### Data on crystals that contain zinc: volume per atom and density

This table collects calculated volume per atom and density for 12 crystals that contain zinc, obtained with PET-OMat-S as implemented in UPET 0.3.1. No calculation is needed for the mean atomic mass, which is determined by the formula.

| crystal | structure | volume per atom (Å³) | mean atomic mass (u) | density (g/cm³) |
|---|---|---|---|---|
| VZn3 | Cu3Au type | 14.0 | 62 | 7.32 |
| Zn5Au | P-62m | 15.3 | 87 | 9.48 |
| ZnFeCo4S8 | F-43m | 15.6 | 44 | 4.66 |
| ZnAl4 | R-3m | 16.2 | 35 | 3.55 |
| Li2Zn2AsP | P-4m2 | 16.8 | 42 | 4.12 |
| Mg3Zn2S5 | Immm | 17.4 | 36 | 3.47 |
| SrZn2P2 | P-3m1 | 20.9 | 56 | 4.45 |
| Zn3Cd3P4 | P-42m | 21.6 | 66 | 5.05 |
| ZnCdGe2P4 | I-4 | 21.8 | 56 | 4.26 |
| ZnIn2S4 | I-4 | 25.0 | 60 | 4.02 |
| Zn2Hg4Te3Se3 | Pm | 31.2 | 129 | 6.88 |
| Mg4ZnCd3Te8 | R3m | 34.5 | 95 | 4.57 |

The density ranges from 3.47 g/cm³ for Mg3Zn2S5 to 9.48 g/cm³ for Zn5Au. Crystals with a higher mean atomic mass mostly have a higher density as well.

For ZnIn2S4 and ZnFeCo4S8, the tendency is reversed. Although ZnIn2S4 has the higher mean atomic mass (60 u against 44 u), its density of 4.02 g/cm³ is lower than that of ZnFeCo4S8, 4.66 g/cm³. Why is ZnIn2S4 less dense than ZnFeCo4S8 despite heavier atoms? Each atom of ZnIn2S4 takes up 25.0 Å³, against 15.6 Å³ in ZnFeCo4S8, and that accounts for the difference.